The table below gives the calculated band gap and ionisation energy of 9 films that contain arsenic, obtained with HSE06@PBE in GPAW. Before the calculations, the structures were relaxed using PBE.

| crystal | crystal structure | film | band gap (eV) | ionisation energy (eV) |
|---|---|---|---|---|
| Mg2As2O7(110) | C2/m | 5.2 Å | 5.011 | 9.06 |
| BiAsO4(001) | I4_1/a | 11.9 Å | 3.763 | 8.31 |
| AlAs(10-10) | wurtzite | 7.0 Å | 2.336 | 5.80 |
| Al2AsP(11-20) | P3m1 | 11.9 Å | 2.306 | 5.90 |
| Ga3AlAs4(010) | Cm | 8.1 Å | 2.028 | 5.62 |
| Ga4As3P(010) | Cm | 10.1 Å | 1.484 | 5.40 |
| NaAlAsI(110) | Fmmm | 11.7 Å | 1.286 | 4.68 |
| Al3As2P(010) | Imm2 | 6.0 Å | 1.148 | 5.98 |
| BaGa2As2(010) | P2_1/c | 20.2 Å | 1.124 | 4.51 |

The band gap generally follows the ionisation energy: where one is higher, the other is usually larger. Compare Al3As2P(010) and Ga3AlAs4(010): 5.98 eV against 5.62 eV for the ionisation energy, but 1.148 eV against 2.028 eV for the band gap, so the band gap of Al3As2P(010) is smaller despite its higher ionisation energy. Averaged over the 3 crystals that contain gallium, the ionisation energy is 5.18 eV. For the others it is 6.62 eV. At the top end, Mg2As2O7(110) reaches an ionisation energy of 9.06 eV, and at the bottom end BaGa2As2(010) has 4.51 eV.